**Results: Debye temperature, elastic constant C11 and elastic constant C13 for crystals of space group P4/mmm**

For 9 crystals of space group P4/mmm I calculated the Debye temperature, elastic constant C11 and elastic constant C13 with MACE-MPA-0, using MACE. The results are in the table.

```
crystal	elastic Debye temperature (K)	C11 (GPa)	C13 (GPa)
MnNi6Pd	457	262	145.25
AuPd2Sn	204	165	105.73
HfNbCN	577	556	151.26
Nb2CuRu	307	224	119.04
Al2RhRu	570	380	113.06
Zr2CuOs	291	223	125.57
La2GaCu	198	68	41.67
SrCdO2	402	170	57.39
InNi2Ag	288	182	112.46
```

As a rule in this table, a higher Debye temperature goes together with a higher elastic constant C11. I note SrCdO2 against Zr2CuOs as an exception: the Debye temperature is 402 K vs. 291 K, so the Debye temperature of SrCdO2 is higher, while its elastic constant C11, 170 GPa, is lower than the 223 GPa I get for Zr2CuOs.

Mean Debye temperature: 265 K for the 3 crystals that contain copper, 416 K for the others. The Debye temperature ranges from 198 K for La2GaCu to 577 K for HfNbCN.